Maximum atomic spin moment and maximum gap near the Fermi level of point defects in crystals that contain silicon

We collect here the maximum atomic spin moment and maximum gap near the Fermi level of 12 point defects in crystals that contain silicon. Each value was computed with r2SCAN using VASP 6.6.1. The geometries used here come from an earlier relaxation with PBEsol.

<table>
<tr><th>crystal</th><th>crystal structure</th><th>defect</th><th>max. spin moment of an atom (μB)</th><th>max. gap near the Fermi level (eV)</th></tr>
<tr><td>Si2GeO6</td><td>C2</td><td>25% Al</td><td>0.2</td><td>4.8</td></tr>
<tr><td>Mg2SiGeN4</td><td>Pc</td><td>Ga-doped, cell of 32 atoms</td><td>0.2</td><td>3.7</td></tr>
<tr><td>SiO2</td><td>C222_1</td><td>Si vacancy, cell of 35 atoms</td><td>0.8</td><td>2.6</td></tr>
<tr><td>Si2GeN4</td><td>Pm</td><td>Ge vacancy (site 1 of 2), cell of 27 atoms</td><td>0.8</td><td>2.7</td></tr>
<tr><td>MgSiN2</td><td>Pna2_1</td><td>Ga-doped, cell of 32 atoms</td><td>0.1</td><td>4.4</td></tr>
<tr><td>SiC</td><td>wurtzite</td><td>Si vacancy, cell of 35 atoms</td><td>0.4</td><td>1.2</td></tr>
<tr><td>SiGe3N4O2</td><td>P1</td><td>Ge vacancy (site 3 of 3), cell of 29 atoms</td><td>0.7</td><td>2.0</td></tr>
<tr><td>Si5GeN8</td><td>Pm</td><td>20% Al</td><td>0.2</td><td>4.2</td></tr>
<tr><td>Si3Ge3N8</td><td>Cc</td><td>Ge vacancy (site 3 of 3), cell of 27 atoms</td><td>0.4</td><td>2.5</td></tr>
<tr><td>SiGeSn2O8</td><td>C2</td><td>Al-doped, cell of 24 atoms</td><td>0.2</td><td>3.3</td></tr>
<tr><td>Zr3SiO8</td><td>P-43m</td><td>Ga-doped, cell of 48 atoms</td><td>0.0</td><td>4.5</td></tr>
<tr><td>SiGe4SnN8</td><td>R3m</td><td>Ge vacancy (4-fold site), cell of 27 atoms</td><td>0.6</td><td>0.6</td></tr>
</table>

Across the table, the maximum gap near the Fermi level is largest for Si2GeO6 with 25% Al and smallest for the Ge vacancy in SiGe4SnN8. The two values are 4.8 eV and 0.6 eV. Where the maximum gap near the Fermi level is larger, the maximum atomic spin moment is usually smaller. A counterexample is found in the Ge vacancy in Si2GeN4 and the Si vacancy in SiC. With 2.7 eV against 1.2 eV, the Ge vacancy in Si2GeN4 has the larger maximum gap near the Fermi level. With 0.8 μB against 0.4 μB, its maximum atomic spin moment is still larger than that of the Si vacancy in SiC.